Calculation setup: PBEsol, code unnamed. The table gives elastic constant C44, Young's modulus and bulk modulus for 9 crystals that contain potassium.

\begin{tabular}{lrrr}
\hline
crystal & C44 (GPa) & Young's modulus (GPa) & bulk modulus (GPa) \\
\hline
K2SeBr6 (Fm-3m) & 9 & 18.9 & 15 \\
K3Bi (Fm-3m) & 14 & 17.3 & 13 \\
KNaMnCl6 (P312) & 6 & 12.1 & 13 \\
K4PBr (R-3m) & 6 & 15.4 & 11 \\
KYF4 (R-3m) & 27 & 74.0 & 53 \\
K2ZnCdAs2 (P-6m2) & 13 & 48.2 & 31 \\
KPdF3 (cubic perovskite) & 12 & 55.7 & 79 \\
K6MnCl8 (Fm-3m) & 7 & 24.7 & 18 \\
K2ZrSb2S6 (P-3) & 12 & 45.0 & 33 \\
\hline
\end{tabular}

Sorting by bulk modulus roughly sorts by Young's modulus as well, with a higher bulk modulus usually meaning a higher Young's modulus. Compare KNaMnCl6 with K4PBr: bulk modulus 13 GPa against 11 GPa, so KNaMnCl6 has the higher bulk modulus. Its Young's modulus, 12.1 GPa, is still lower than the 15.4 GPa of K4PBr.